Table of work function and density of states near the Fermi level for films that contain silicon

The table lists the work function and density of states near the Fermi level of 16 films that contain silicon. All values were calculated with revPBE in GPAW. The atomic positions and cells had already been relaxed with PBEsol.

| crystal | crystal structure | film | work function (eV) | DOS within 0.2 eV of the Fermi level (states/eV per atom) |
|---|---|---|---|---|
| TiSi2(001) | Fddd | 12.7 Å | 3.55 | 0.556 |
| ZrTiSiGe(010) | P2_1/m | 7.4 Å | 3.58 | 0.637 |
| TiPtSi2(010) | Pmn2_1 | 11.2 Å | 3.82 | 0.742 |
| TaSiC2(11-20) | – | 10 Å, Ta at the surface | 3.90 | 0.238 |
| Ti2SiGe(010) | C2/m | 5.4 Å | 3.93 | 0.833 |
| VSi2(0001) | – | 8 Å, V at the surface | 3.98 | 0.597 |
| Si2GeSn(010) | Cm | 5.1 Å | 4.04 | 0.455 |
| ZrTiSi4(010) | Amm2 | 3.6 Å | 4.21 | 0.966 |
| NbSi2(0001) | P6_422 | 4.4 Å | 4.21 | 0.558 |
| Si13Ge2C5(11-20) | – | 8 Å, Ge at the surface | 4.27 | 0.260 |
| TaPtSi2(100) | Pmn2_1 | 3.5 Å | 4.34 | 0.835 |
| WSi2(001) | I4/mmm | 3.9 Å | 4.36 | 1.033 |
| Si3C(11-20) | – | 8 Å, Si at the surface | 4.51 | 0.284 |
| Pt2SiGe(010) | P2_1/m | 7.3 Å | 4.62 | 0.385 |
| RuSi(110) | CsCl type | 8.2 Å | 4.80 | 0.428 |
| NiSi2(0001) | CdI2 type | 10.6 Å | 5.29 | 0.469 |

Sort the crystals by work function. The density of states near the Fermi level then rises and falls without a clear trend.